**Density of states near the Fermi level and defect formation energy of point defects in crystals that contain lanthanum: calculated values**

We calculated the density of states near the Fermi level and defect formation energy of 14 point defects in crystals that contain lanthanum with r2SCAN, using VASP 6.6.1, and collected the results in the table below.

| crystal | crystal structure | defect | DOS within 0.4 eV of the Fermi level (states/eV per atom) | defect formation energy (eV) |
|---|---|---|---|---|
| La5Sb3 | P6_3/mcm | La vacancy (8-fold site), cell of 31 atoms | 0.95 | -0.59 |
| ThLaPt4Si4 | Cmmm | Pt-on-Si antisite (site 2 of 2), cell of 30 atoms | 0.50 | -0.10 |
| LaScPd6 | P4/mmm | Sc-on-La antisite, cell of 32 atoms | 0.49 | -0.09 |
| Ca3La3Pb2 | R-3m | Ca-on-La antisite, cell of 32 atoms | 0.74 | 0.19 |
| LaPd2Sb2 | P4/nmm | Sb vacancy (4-fold site), cell of 29 atoms | 0.43 | 1.11 |
| Th3LaZn2 | Fmm2 | Zn vacancy, cell of 23 atoms | 1.12 | 1.27 |
| La3Pd4 | R-3 | Pd vacancy (site 1 of 3), cell of 27 atoms | 0.63 | 1.44 |
| LaGa3Pd2 | P6/mmm | Ga vacancy, cell of 35 atoms | 0.42 | 1.51 |
| LaIr3Ge2 | P6/mmm | Ir vacancy, cell of 35 atoms | 0.37 | 1.54 |
| LaRu2As2 | I4/mmm | La-on-Ru antisite, cell of 25 atoms | 0.47 | 1.95 |
| LaAl3Pd2 | P6/mmm | Al vacancy, cell of 35 atoms | 0.47 | 2.11 |
| La2Al2I | P6_3/mmc | La vacancy, cell of 29 atoms | 0.46 | 2.80 |
| LaRh3B2 | P6/mmm | La-on-Rh antisite, cell of 36 atoms | 0.36 | 3.38 |
| LaCu7O12 | Im-3 | Cu vacancy (6-fold site), cell of 39 atoms | 0.42 | 4.17 |

The data showed a general tendency for the defect formation energy to be lower where the density of states near the Fermi level was higher. One deviation concerned the Zn vacancy in Th3LaZn2 and the Pt-on-Si antisite in ThLaPt4Si4. Although the Zn vacancy in Th3LaZn2 had the higher density of states near the Fermi level, with 1.12 states/eV per atom against 0.50 states/eV per atom, its defect formation energy (1.27 eV) was higher than that of the Pt-on-Si antisite in ThLaPt4Si4 (-0.10 eV). Among these crystals, the defect formation energy was highest for the Cu vacancy in LaCu7O12, with 4.17 eV, and lowest for the La vacancy in La5Sb3, with -0.59 eV.

The defects were treated as neutral, and their energies refer to atoms exchanged with the pure elements.